## Crystals that contain chlorine: density, band gap, mean nearest-neighbour distance and formation energy

The table below lists the density, band gap, mean nearest-neighbour distance and formation energy of 8 crystals that contain chlorine. I calculate all values with LDA in VASP.

\begin{tabular}{lrrrrr}
\hline
crystal & structure & density (g/cm³) & band gap (eV) & mean nearest-neighbour distance (Å) & formation energy (eV/atom) \\
\hline
KTlTeCl6 & P4\_2/mmc & 4.2 & 2.120 & 2.7246 & -1.189 \\
KTlTeCl6 & F-43m & 4.2 & 2.131 & 2.7247 & -1.190 \\
Na2AlAuCl6 & P4/mmm & 3.3 & 0.000 & 2.4945 & -1.308 \\
Na2AlTlCl6 & P4/mmm & 2.8 & 0.000 & 2.6190 & -1.309 \\
K2TeCl6 & Fm-3m & 3.0 & 2.130 & 2.7265 & -1.434 \\
Ba2Cu3Cl2O4 & I4/mmm & 4.9 & 0.000 & 2.2658 & -1.770 \\
CsCl & CsCl type & 4.5 & 4.965 & 3.4425 & -2.169 \\
LaCl3 & P6\_3/m & 4.1 & 3.986 & 2.8925 & -2.677 \\
\hline
\end{tabular}

The mean nearest-neighbour distance ranges from 2.2658 Å for Ba2Cu3Cl2O4 up to 3.4425 Å for CsCl. On the whole, the mean nearest-neighbour distance rises with the band gap: where the band gap is larger, the mean nearest-neighbour distance tends to be larger too. KTlTeCl6 (F-43m) and K2TeCl6 go against this: KTlTeCl6 (F-43m) has the larger band gap (2.131 eV against 2.130 eV), yet its mean nearest-neighbour distance is smaller, 2.7247 Å against 2.7265 Å.